# Band gap and effective hole mass computed for a set of crystals of space group C2/m that contain nitrogen

The table lists the band gap and effective hole mass of 9 crystals of space group C2/m that contain nitrogen, calculated with LDA in SIESTA.

| crystal | band gap (eV) | hole mass (mₑ) |
|---|---|---|
| AlIn3N4 | 0.84 | 0.9 |
| ScAlN2 | 0.58 | 0.4 |
| YSc2GaN4 | 0.41 | 0.4 |
| MgZn2C3N6 | 2.23 | 0.8 |
| Sc4InN5 | 0.63 | 0.5 |
| Mg2ZnC3N6 | 2.75 | 0.9 |
| YAl2GaN4 | 1.71 | 0.5 |
| TaNO | 2.18 | 1.0 |
| YScAl2N4 | 0.58 | 0.5 |

The band gap ranges from 0.41 eV for YSc2GaN4 to 2.75 eV for Mg2ZnC3N6. Crystals with a larger effective hole mass tend to have a larger band gap. Compared with MgZn2C3N6, AlIn3N4 goes against the tendency. Its effective hole mass is larger (0.9 mₑ against 0.8 mₑ), but its band gap is smaller (0.84 eV against 2.23 eV). The 4 crystals that contain scandium have a mean band gap of 0.55 eV. The others have a mean band gap of 1.94 eV.

These results do not establish that every crystal listed can be synthesised. Some of the crystals are known only from calculations.